## Screening of niobium vacancies: maximum gap near the Fermi level and maximum atomic spin moment

This table reports calculated maximum gap near the Fermi level and maximum atomic spin moment for 14 niobium vacancies. All values come from PBEsol calculations performed in Quantum ESPRESSO.

| crystal | crystal structure | defect | max. gap near the Fermi level (eV) | max. spin moment of an atom (μB) |
|---|---|---|---|---|
| Na2TaNbO6 | R-3 | Nb vacancy, cell of 39 atoms | 1.80 | 0.56 |
| NaLiNb2O6 | R3 | Nb vacancy (site 2 of 2), cell of 39 atoms | 1.14 | 0.26 |
| LiNbO3 | R3c | Nb vacancy, cell of 39 atoms | 2.09 | 0.82 |
| NbBO4 | I4_1/amd | Nb vacancy, cell of 35 atoms | 1.84 | 0.44 |
| YScNb2O8 | P2 | Nb vacancy (4-fold site), cell of 23 atoms | 2.28 | 0.90 |
| NbPO5 | P4/nmm | Nb vacancy, cell of 27 atoms | 2.54 | 1.43 |
| NbAlO4 | Pnc2 | Nb vacancy, cell of 47 atoms | 2.52 | 0.91 |
| YNbO4 | P2_1 | Nb vacancy, cell of 23 atoms | 2.10 | 0.34 |
| NbCu3Se2S2 | Cmm2 | Nb vacancy, cell of 31 atoms | 0.91 | 0.09 |
| Li2NbSbO6 | R3 | Nb vacancy, cell of 39 atoms | 2.06 | 0.57 |
| Nb4Co4Sn3Pb | P-43m | Nb vacancy (site 1 of 2), cell of 23 atoms | 0.52 | 0.25 |
| NaNbO3 | R-3 | Nb vacancy, cell of 39 atoms | 2.88 | 0.81 |
| LaYNb2O8 | C2 | Nb vacancy (site 1 of 2), cell of 23 atoms | 2.63 | 0.27 |
| K2TaNbO6 | Fm-3m | Nb vacancy, cell of 39 atoms | 1.30 | 0.51 |

The largest maximum atomic spin moment in the table belongs to the Nb vacancy in NbPO5, with 1.43 μB. At the other end of the range lies the Nb vacancy in NbCu3Se2S2, with 0.09 μB. The data suggest a general tendency: where the maximum gap near the Fermi level is larger, the maximum atomic spin moment is usually larger too. An exception is the Nb vacancy in LaYNb2O8. Its maximum gap near the Fermi level (2.63 eV) is larger than that of the Nb vacancy in LiNbO3 (2.09 eV), yet its maximum atomic spin moment, 0.27 μB, is smaller than the 0.82 μB of the Nb vacancy in LiNbO3.